# Crystals that contain nitrogen: Debye temperature and maximum zone-centre phonon frequency without LO shift

Calculations with the unnamed plane-wave code at the r2SCAN+D3(BJ) level furnish the Debye temperature and maximum zone-centre phonon frequency without LO shift of the 11 crystals that contain nitrogen collected in the following table.

\begin{tabular}{lrr}
\hline
crystal & elastic Debye temperature (K) & max. phonon at Γ, no LO shift (cm⁻¹) \\
\hline
YSc2InN4 (I4/mmm) & 672 & 553.3 \\
YSc2GaN4 (I4/mmm) & 714 & 542.2 \\
YScGaN3 (P3m1) & 570 & 639.1 \\
YScInN3 (P3m1) & 602 & 611.8 \\
YSc2AlN4 (I4/mmm) & 816 & 562.1 \\
GaInN2 (R-3m) & 555 & 602.0 \\
NaScZn4N4 (P2/m) & 579 & 610.0 \\
ZnSiN2 (P-6m2) & 604 & 634.1 \\
Sc3In2N5 (I4/mmm) & 690 & 646.7 \\
YScAlN3 (P3m1) & 744 & 689.0 \\
GaN (wurtzite) & 637 & 704.5 \\
\hline
\end{tabular}

As far as these crystals are concerned, the maximum zone-centre phonon frequency without LO shift and the Debye temperature seem to vary independently.